Each row holds one of 10 crystals of space group I-4m2. The columns give elastic constant C44, c-axis lattice thermal conductivity at 300 K and elastic constant C12. The values come from calculations with PET-OMAD-S in UPET 0.3.1.

```
crystal      C44 (GPa)  c-axis lattice thermal conductivity at 300 K (W/(m K))  C12 (GPa)
KLiCdTe2             3                                                    0.44          6
KLiZnTe2             6                                                    0.61          7
Si4GeSn             46                                                   18.10         35
AlIn2As3            37                                                    9.75         27
Al2InSbAs2          38                                                   13.67         23
Mg2Zn2CdSe5         24                                                    3.80         29
In2CuAsTe2          28                                                    6.16         26
AlGa4Sb5            35                                                   17.68         19
B3AsN2             241                                                   53.66        106
In2CuAsS2           30                                                    4.49         35
```

The elastic constant C12 ranges from 6 GPa for KLiCdTe2 to 106 GPa for B3AsN2. Crystals with a higher elastic constant C12 mostly have a higher elastic constant C44 as well. The rule has exceptions. One exception is Mg2Zn2CdSe5. Its elastic constant C12 of 29 GPa exceeds the 23 GPa of Al2InSbAs2. Its elastic constant C44, 24 GPa, is nevertheless lower than the 38 GPa of Al2InSbAs2. In2CuAsTe2 and AlGa4Sb5 form another exception. In2CuAsTe2 has the higher elastic constant C12 of the two, at 26 GPa against 19 GPa. Its elastic constant C44, however, is lower than that of AlGa4Sb5, at 28 GPa against 35 GPa. In the table, 3 crystals contain tellurium. Their mean elastic constant C12 is 13 GPa, against 39 GPa for the rest.